## Calculated electron affinity and band gap of films with (110) faces

This table collects electron affinity and band gap for 11 films with (110) faces, each calculated with HSE06@PBE in GPAW 26.7.0. Before these calculations, all structures had been relaxed with PBE.

| crystal | crystal structure | film | electron affinity (eV) | band gap (eV) |
|---|---|---|---|---|
| Hg3TeS2(110) | – | 7 Å, S at the surface | 5.25 | 0.752 |
| Ga5Sb3As2(110) | – | 11 Å, As at the surface | 4.06 | 0.837 |
| ZnGeP2(110) | I-42d | 7.8 Å | 4.42 | 1.373 |
| Pb2SeS(110) | P4mm | 9.2 Å | 3.50 | 1.412 |
| LiZnN(110) | – | 10 Å, Li at the surface | 3.17 | 1.487 |
| AlAs(110) | zinc blende | 12.2 Å | 4.03 | 1.705 |
| GeSe2(110) | I-42d | 6.4 Å | 4.17 | 2.130 |
| ZnTe(110) | zinc blende | 6.5 Å | 3.35 | 2.419 |
| BaO(110) | rock salt | 9.9 Å | 1.13 | 2.646 |
| Si4SeO7(110) | – | 12 Å, Se at the surface | 3.48 | 3.830 |
| Li2O(110) | antifluorite | 8.2 Å | 1.34 | 4.782 |

As a rule, the entries with a larger electron affinity are those with a smaller band gap. Compare GeSe2(110) with Pb2SeS(110). GeSe2(110) has the larger electron affinity, 4.17 eV against 3.50 eV, and still its band gap of 2.130 eV is larger than the 1.412 eV of Pb2SeS(110).

Si4SeO7(110) and LiZnN(110) are another exception. Si4SeO7(110) has the larger electron affinity (3.48 eV against 3.17 eV), yet its band gap is larger, at 3.830 eV compared with 1.487 eV. Hg3TeS2(110) and BaO(110) mark the two ends of the range in electron affinity, with 5.25 eV and 1.13 eV. A mean electron affinity of 1.98 eV holds for the 3 crystals that contain oxygen, against 3.99 eV for the rest. Pb2SeS(110) and Si4SeO7(110) match closely in electron affinity (3.50 eV, 3.48 eV) and still differ clearly in band gap (1.412 eV, 3.830 eV).